For 12 crystals that contain selenium, Poisson's ratio and mean nearest-neighbour distance were calculated with Stillinger-Weber using LAMMPS. The results are given below.

| crystal | Poisson's ratio | mean nearest-neighbour distance (Å) |
|---|---|---|
| Zn5HgSe2S4 (Cm) | 0.328 | 2.3845 |
| Zn3Hg2SeS4 (R3m) | 0.337 | 2.3896 |
| Zn3Cd3SeS5 (P3m1) | 0.291 | 2.3989 |
| Zn2Cd3TeSeS3 (P1) | 0.288 | 2.4682 |
| ZnCd2Se3 (Imm2) | 0.276 | 2.5165 |
| ZnCd3TeSe2S (Cm) | 0.275 | 2.5199 |
| Zn12Te10SeS (P1) | 0.328 | 2.5468 |
| Cd4HgSe4S (R3m) | 0.269 | 2.5910 |
| Cd4HgSe5 (P6_3mc) | 0.273 | 2.6207 |
| CdHg2Se3 (Cmc2_1) | 0.312 | 2.6249 |
| Hg4Te2SeS (Pm) | 0.346 | 2.6279 |
| Cd6Te4SeS (P3) | 0.283 | 2.6619 |

Within this set, Poisson's ratio does not follow mean nearest-neighbour distance in any clear way. The mean nearest-neighbour distance of Cd4HgSe5 (2.6207 Å) is close to that of Hg4Te2SeS (2.6279 Å), while their Poisson's ratios are 0.273 and 0.346. The 8 crystals that contain cadmium have a mean Poisson's ratio of 0.283. For the others the mean is 0.335.